# Computed density and volume per atom for crystals with the hcp structure

Listed here are 11 crystals with the hcp structure together with their density and volume per atom, which were computed with LDA using VASP.

| crystal | density (g/cm³) | volume per atom (Å³) |
|---|---|---|
| Ba | 4.19 | 54.4 |
| Ca | 1.74 | 38.3 |
| Gd | 9.00 | 29.0 |
| Sn | 7.71 | 25.6 |
| Se | 6.36 | 20.6 |
| As | 6.86 | 18.1 |
| Ga | 6.70 | 17.3 |
| Au | 19.68 | 16.6 |
| Ni | 9.71 | 10.0 |
| B | 2.08 | 8.6 |
| C | 3.07 | 6.5 |

The density and the volume per atom show no clear relation to each other in this table. The density of a crystal equals its mean atomic mass divided by its volume per atom. When the mass is given in u and the volume in Å³, the result times 1.6605 is the density in g/cm³. At one end of the range stands Ba, whose volume per atom of 54.4 Å³ is the largest in the table, and at the other end C, with 6.5 Å³.